**Band gaps for a set of crystals that contain phosphorus**

For 13 crystals that contain phosphorus, we calculated band gaps with revPBE+D3, using GPAW. The results are given in the following table. These calculations start from structures that had previously been relaxed with PBEsol. The mean atomic mass requires no calculation of the crystal. It is obtained from the formula alone.

```
crystal       structure  band gap (eV)  mean atomic mass (u)
Zn2PI              P3m1            0.9                  72.2
Al5InP6            P3m1            1.2                  36.3
In3BiAsP           Imm2            0.0                 109.9
In6As5P            P3m1            0.0                  91.2
Ga2AsP           Pmn2_1            1.2                  61.3
In6BiSbAs2P2         C2            0.0                 102.6
Ga6As5P            P3m1            0.8                  68.7
Al4Sb3P            Pmm2            0.7                  63.0
AlGa2As2P         I-4m2            1.5                  57.9
SrCaPBr          P4/mmm            0.0                  59.6
Al6As5P            P3m1            1.4                  47.3
In3SbAsP           Imm2            0.0                  95.4
Ga2AsP               Cm            1.1                  61.3
```

- Each step down the group in the series Al6As5P 1.4 eV, Ga6As5P 0.8 eV, In6As5P 0.0 eV brings a lower value of the band gap.
- When the crystals are compared pairwise, the one with the larger band gap mostly has the lower mean atomic mass.
- Not every pair follows the rule. For Zn2PI the band gap is 0.9 eV and for SrCaPBr it is 0.0 eV, yet the mean atomic mass of Zn2PI (72.2 u) is higher than that of SrCaPBr (59.6 u).
- The 4 crystals that contain aluminium have a mean band gap of 1.2 eV, the others one of 0.4 eV.